Results for lithium-doped crystals that contain sulfur: change in volume per atom and distance to the site's neighbours

So far I have finished 6 lithium-doped crystals that contain sulfur. The table shows their change in volume per atom and distance to the site's neighbours, all calculated with SevenNet-0 in SevenNet.

```
crystal     crystal structure                      defect  change in volume (%)  mean distance to neighbours (Å)
Mg3ZnHg2S6               P3m1  Li-doped, cell of 36 atoms                 -1.42                             2.41
Zn2CdS3                    R3  Li-doped, cell of 24 atoms                  0.04                             2.38
CuS                  P4_2/mmc  Li-doped, cell of 32 atoms                  1.04                             2.45
Pb7Te2S5                 C2/m  Li-doped, cell of 28 atoms                 -0.60                             3.03
ZnHgS2                   P3m1  Li-doped, cell of 36 atoms                 -1.80                             2.39
Mg2Zn3S5                  R3m  Li-doped, cell of 40 atoms                 -0.30                             2.38
```

The distance to the site's neighbours of Li-doped ZnHgS2, 2.39 Å, is close to that of Li-doped Mg2Zn3S5, 2.38 Å. The change in volume per atom is not, since I get -1.80 % and -0.30 %. I see no clear relation between distance to the site's neighbours and change in volume per atom in this table.